The table below lists the distance to the site's neighbours and change in volume per atom of 8 point defects in crystals that contain molybdenum, all calculated with PBEsol in VASP 6.6.1.

```
crystal   crystal structure                      defect  mean distance to neighbours (Å)  change in volume (%)
Al10CoMo                R-3                      10% Zn                           2.7281                  -1.3
AlNiCuMo               Pmmm                      25% Ga                           2.6377                   0.0
MoSiC2                 P3m1  Ga-doped, cell of 48 atoms                           2.0213                   0.8
NbMoN2                 Pmm2                       25% C                           2.1942                   0.9
W7Mo                  P-4m2                    7.14% Zr                           2.9615                   1.6
Co4WMo                F-43m                      25% Mn                           2.3095                   1.7
Nb3MoN4                Pmm2                    16.7% Sb                           2.3827                   3.9
WMoN2                  P3m1                     12.5% S                           2.4873                   4.9
```

For these crystals, the distance to the site's neighbours and the change in volume per atom appear to vary independently of each other. The distance to the site's neighbours ranges from 2.0213 Å for Ga-doped MoSiC2 to 2.9615 Å for W7Mo with 7.14% Zr.